Maximum zone-centre phonon frequency without LO shift and elastic constant C44 of crystals of space group F-43m

This table covers 12 crystals of space group F-43m. It shows the maximum zone-centre phonon frequency without LO shift and elastic constant C44 of each. The values were computed with MACE-MPA-0, using MACE.

<table>
<tr><th>crystal</th><th>max. phonon at Γ, no LO shift (cm⁻¹)</th><th>C44 (GPa)</th></tr>
<tr><td>CaMg4Sc</td><td>303.76</td><td>27</td></tr>
<tr><td>Ag2AuSn</td><td>109.62</td><td>27</td></tr>
<tr><td>GaNiCuPt</td><td>189.01</td><td>70</td></tr>
<tr><td>InNi2Cu</td><td>201.16</td><td>78</td></tr>
<tr><td>TaAlCuPt</td><td>257.57</td><td>79</td></tr>
<tr><td>FeCoCuPb</td><td>165.82</td><td>20</td></tr>
<tr><td>InNiAgAu</td><td>153.26</td><td>48</td></tr>
<tr><td>ScVIr6B</td><td>683.82</td><td>136</td></tr>
<tr><td>MgSc4ZnO8</td><td>588.38</td><td>86</td></tr>
<tr><td>TiAlCuRh</td><td>282.52</td><td>95</td></tr>
<tr><td>GaFeNiPt</td><td>177.54</td><td>68</td></tr>
<tr><td>NaPtRhBi</td><td>226.18</td><td>51</td></tr>
</table>

The maximum zone-centre phonon frequency without LO shift mostly grows with the elastic constant C44. A few crystals may break this pattern. Compare GaNiCuPt with CaMg4Sc. The elastic constant C44 is higher for GaNiCuPt, at 70 GPa against 27 GPa. The maximum zone-centre phonon frequency without LO shift of GaNiCuPt, 189.01 cm⁻¹, is nevertheless lower than that of CaMg4Sc, 303.76 cm⁻¹. The highest elastic constant C44 belongs to ScVIr6B, with 136 GPa. The lowest belongs to FeCoCuPb, with 20 GPa.